## Calculated defect formation energy and density of states near the Fermi level of titanium vacancies

We report the defect formation energy and density of states near the Fermi level of 14 titanium vacancies. Every value results from a calculation with PBEsol in Quantum ESPRESSO.

```
crystal     crystal structure                                                                   defect  defect formation energy (eV)  DOS within 0.4 eV of the Fermi level (states/eV per atom)
TiNbB4                 P6/mmm                                             Ti vacancy, cell of 23 atoms                          4.38                                                        0.2
HfTi2CN2                 P3m1                       Ti vacancy (next to 3 C and 3 N), cell of 23 atoms                          6.04                                                        0.2
TiTaC2                   R-3m                                             Ti vacancy, cell of 31 atoms                          7.67                                                        0.3
Ti4CN3                   Cmmm                       Ti vacancy (next to 1 C and 5 N), cell of 31 atoms                          4.63                                                        0.3
HfTi4N5                  C2/m                               Ti vacancy (site 2 of 2), cell of 29 atoms                          3.32                                                        0.3
HfTiSi2                Pmc2_1                                             Ti vacancy, cell of 31 atoms                          3.61                                                        0.4
TiAlGa                 I4_1md               Ti vacancy (next to 6 Al, 4 Ga and 2 Ti), cell of 23 atoms                          1.95                                                        0.4
Ti2NiPdSi4                 Pm                              Ti vacancy (11-fold site), cell of 31 atoms                          2.42                                                        0.4
TiTaAl4                  Amm2                                             Ti vacancy, cell of 35 atoms                          2.06                                                        0.4
Ti2AlN                   Cmcm  Ti vacancy, −0.5% biaxial strain in the (10-10) plane, cell of 31 atoms                          3.85                                                        0.4
TiCo2NiSi5               Imm2                                             Ti vacancy, cell of 35 atoms                          2.92                                                        0.4
Ti4Si7Ge                   C2                               Ti vacancy (site 3 of 3), cell of 23 atoms                          4.06                                                        0.4
Ti5Sn3               P6_3/mcm                              Ti vacancy (15-fold site), cell of 31 atoms                          1.30                                                        0.9
Ti                        fcc                                             Ti vacancy, cell of 26 atoms                          2.00                                                        1.6
```

The highest defect formation energy belongs to the Ti vacancy in TiTaC2 (7.67 eV) and the lowest defect formation energy to the Ti vacancy in Ti5Sn3 (1.30 eV). The defect formation energy and the density of states near the Fermi level run in opposite directions: where the defect formation energy is higher, the density of states near the Fermi level is usually lower.

Compared with the Ti vacancy in HfTi4N5, the Ti vacancy in Ti4Si7Ge has a higher defect formation energy (4.06 eV against 3.32 eV), yet a higher density of states near the Fermi level (0.4 states/eV per atom against 0.3 states/eV per atom), contrary to the trend. We split the table into the 3 crystals that contain carbon and the others. Their mean defect formation energy is 6.11 eV and 2.90 eV, respectively.